**Summary: Debye temperature, density and longitudinal speed of sound of crystals that contain iridium**

I calculated the Debye temperature, density and longitudinal speed of sound of 10 crystals that contain iridium with PET-OMat-S, using UPET, and the values are collected below.

| crystal | elastic Debye temperature (K) | density (g/cm³) | longitudinal speed of sound (km/s) |
|---|---|---|---|
| Cu2AgIr (Pmm2) | 278 | 12.462 | 4.18 |
| Ir3RuO8 (Cmmm) | 473 | 10.248 | 6.26 |
| NiIrW2 (Pmmm) | 348 | 17.872 | 4.93 |
| CoNi2Cu4Ir (Pc) | 368 | 10.896 | 4.93 |
| MnIrB4 (Pmm2) | 643 | 9.361 | 7.12 |
| Cu3Ir (Cu3Au type) | 292 | 12.638 | 4.45 |
| Co7Ir (Fmmm) | 430 | 10.997 | 5.11 |
| Co3Ir (Cu3Au type) | 406 | 12.939 | 4.41 |
| CoNiIrRuSi8 (P2/m) | 344 | 6.172 | 5.85 |
| NiPdIr2Ge4 (Pm) | 307 | 11.175 | 4.48 |

- The highest density I found is that of NiIrW2 (17.872 g/cm³). The lowest density is that of CoNiIrRuSi8 (6.172 g/cm³).
- As a tendency, the crystals whose longitudinal speed of sound is higher have a lower density.
- Compared with Cu2AgIr, NiIrW2 has a higher longitudinal speed of sound (4.93 km/s against 4.18 km/s) and still a density that is higher (17.872 g/cm³ against 12.462 g/cm³).